**Computed density, lattice parameter a and elastic constant C11, crystals of space group F-43m that contain platinum**

Given: the density, lattice parameter a and elastic constant C11 of 8 crystals of space group F-43m that contain platinum, as calculated with MACE-MPA-0 in MACE.

```json
[
  {"crystal": "NaPtRhBi", "density (g/cm³)": 11.945, "a (Å)": 6.655, "C11 (GPa)": 92.28},
  {"crystal": "ScInPdPt", "density (g/cm³)": 10.688, "a (Å)": 6.594, "C11 (GPa)": 126.34},
  {"crystal": "Fe2PtPb", "density (g/cm³)": 13.073, "a (Å)": 6.392, "C11 (GPa)": 129.02},
  {"crystal": "LiGaAgPt", "density (g/cm³)": 10.152, "a (Å)": 6.286, "C11 (GPa)": 99.64},
  {"crystal": "NbAlCuPt", "density (g/cm³)": 10.325, "a (Å)": 6.244, "C11 (GPa)": 171.26},
  {"crystal": "MnGaNiPt", "density (g/cm³)": 11.355, "a (Å)": 6.049, "C11 (GPa)": 158.99},
  {"crystal": "GaFeNiPt", "density (g/cm³)": 11.541, "a (Å)": 6.021, "C11 (GPa)": 146.54},
  {"crystal": "Fe2PtSi", "density (g/cm³)": 10.803, "a (Å)": 5.905, "C11 (GPa)": 206.38}
]
```

The highest elastic constant C11 belongs to Fe2PtSi, at 206.38 GPa, and the lowest elastic constant C11 to NaPtRhBi, at 92.28 GPa. Crystals with a higher elastic constant C11 mostly have a smaller lattice parameter a. An exception: NbAlCuPt has a higher elastic constant C11 than GaFeNiPt (171.26 GPa against 146.54 GPa), and still its lattice parameter a of 6.244 Å is larger than that of GaFeNiPt, 6.021 Å.